# Shear modulus, longitudinal speed of sound, transverse speed of sound and maximum atomic spin moment in a set of crystals that contain manganese

The 8 crystals that contain manganese in the table below are compared by their shear modulus, longitudinal speed of sound, transverse speed of sound and maximum atomic spin moment, which were computed with the unnamed plane-wave code at the PBE level.

| crystal | structure | shear modulus (GPa) | longitudinal speed of sound (km/s) | transverse speed of sound (km/s) | max. spin moment of an atom (μB) |
|---|---|---|---|---|---|
| MnNiO3 | R-3 | 98.6 | 7.540 | 4.17 | 2.251 |
| Ti2MnFe | P4/mmm | 83.9 | 6.684 | 3.58 | 0.745 |
| TiMnCo2 | Heusler | 80.2 | 6.163 | 3.30 | 3.039 |
| SrMn2O4 | I4_1/a | 40.8 | 5.733 | 2.89 | 2.949 |
| MnZnS2 | Cm | 23.8 | 5.026 | 2.53 | 3.894 |
| Ba2MnO3 | C2/c | 30.6 | 4.376 | 2.31 | 3.676 |
| MnTe2 | Pa-3 | 24.5 | 3.396 | 1.89 | 3.461 |
| BaMnBiSb | I4/mmm | 23.2 | 3.130 | 1.84 | 3.832 |

In most cases, the crystals with a higher shear modulus are the ones whose maximum atomic spin moment is smaller, so the two properties tend to change in opposite directions. When MnNiO3 and Ti2MnFe are compared, the tendency is reversed: MnNiO3 has the higher shear modulus, 98.6 GPa against 83.9 GPa, yet its maximum atomic spin moment is larger, 2.251 μB against 0.745 μB. Of all the crystals in the table, MnZnS2 has the largest maximum atomic spin moment at 3.894 μB, while Ti2MnFe has the smallest maximum atomic spin moment at 0.745 μB.